# The transverse speed of sound, Poisson's ratio, density and Young's modulus of crystals of space group Cm

For 9 crystals of space group Cm we have calculated the transverse speed of sound, Poisson's ratio, density and Young's modulus with PBE, using the unnamed code, and the results are collected in the following table.

```
crystal       transverse speed of sound (km/s)  Poisson's ratio  density (g/cm³)  Young's modulus (GPa)
Ca2Mg4As3N                               3.071           0.2378              3.2                  75.22
Al4SbAs2P                                3.287           0.2546              3.5                  94.99
Al6Sb3AsP2                               3.122           0.2553              3.6                  87.45
Al3GaSbAs2P                              3.138           0.2497              3.9                  95.03
Ga2AsP                                   3.162           0.2266              4.6                 112.40
AlIn3Sb2P2                               2.361           0.2671              4.8                  67.21
AlGa3Sb4                                 2.383           0.2403              5.0                  70.41
ScAlGa2In2N6                             3.502           0.3053              5.4                 173.76
GaIn2N3                                  3.162           0.2912              6.5                 167.88
```

A higher transverse speed of sound mostly goes together with a higher Young's modulus in this table, although some crystals depart from this. Al4SbAs2P is an exception: its transverse speed of sound is higher than that of Ga2AsP (3.287 km/s against 3.162 km/s), yet its Young's modulus is lower, 94.99 GPa against 112.40 GPa. The highest Young's modulus in the table belongs to ScAlGa2In2N6 (173.76 GPa), the lowest to AlIn3Sb2P2 (67.21 GPa).